The table lists the mean nearest-neighbour distance, longitudinal speed of sound and Debye temperature of 13 crystals of four elements, calculated with PET-MAD-S 1.6+D3(BJ) in UPET 0.3.1.

```
crystal       structure  mean nearest-neighbour distance (Å)  longitudinal speed of sound (km/s)  elastic Debye temperature (K)
GaCu2BSe4           I-4                                 2.20                               4.691                            316
Al3In3As2P4          Cm                                 2.43                               5.349                            341
Mg6Te4SeS          C222                                 2.64                               4.162                            223
In2Ag2TeSe3          C2                                 2.63                               3.248                            152
LiWBiO6            Imma                                 2.00                               5.759                            458
Bi2Sb2Te3Se3         Pm                                 2.93                               2.762                            165
ZrHf3Sn4S16        P2/m                                 2.55                               4.142                            281
Al2B3As2P3           Cm                                 2.08                               7.755                            628
AlGa2InSb4         P3m1                                 2.67                               3.977                            236
Hf2TiSi3C6           Cm                                 1.94                               6.818                            494
HfSi4GeN8         F-43m                                 1.88                               8.598                            766
Al2InP2N           P3m1                                 2.24                               6.303                            411
YScGaN3            Pmmm                                 2.21                               7.502                            609
```

The Debye temperature and the mean nearest-neighbour distance mostly move in opposite directions across the table. The trend fails for Al2B3As2P3 against Hf2TiSi3C6: Al2B3As2P3 leads in Debye temperature (628 K against 494 K), but its mean nearest-neighbour distance is larger (2.08 Å against 1.94 Å). The tendency also fails for AlGa2InSb4 relative to In2Ag2TeSe3. The Debye temperature of AlGa2InSb4 is higher, at 236 K against 152 K, but its mean nearest-neighbour distance is larger, at 2.67 Å against 2.63 Å. At 2.93 Å, the mean nearest-neighbour distance of Bi2Sb2Te3Se3 is the largest in the set. HfSi4GeN8 has the smallest, 1.88 Å.

These calculations do not establish that every crystal here can be made. Some exist only on paper.